I ran MACE-MPA-0 calculations in MACE for 8 crystals that contain silicon, and the table collects their transverse speed of sound and mean nearest-neighbour distance.

```
crystal               transverse speed of sound (km/s)  mean nearest-neighbour distance (Å)
Sr3SiS (Imma)                                     1.61                                 2.96
SiSn3 (P-4m2)                                     1.65                                 2.68
NiAg2PtSi4 (Pm)                                   1.92                                 2.39
Pt3Si2 (Cmcm)                                     2.13                                 2.50
Co2NiPdSi8 (C2/m)                                 2.93                                 2.33
Lu2SiGeO7 (Cm)                                    3.09                                 1.78
Zr4W3MoSi8 (Pm)                                   3.12                                 2.49
ZrHfCo2Ni2Si4 (C222)                              3.45                                 2.38
```

Sorting by transverse speed of sound puts the crystals roughly, but not exactly, in order of falling mean nearest-neighbour distance. One exception is Zr4W3MoSi8: its transverse speed of sound is higher than that of Co2NiPdSi8 (3.12 km/s against 2.93 km/s), yet its mean nearest-neighbour distance is larger (2.49 Å against 2.33 Å).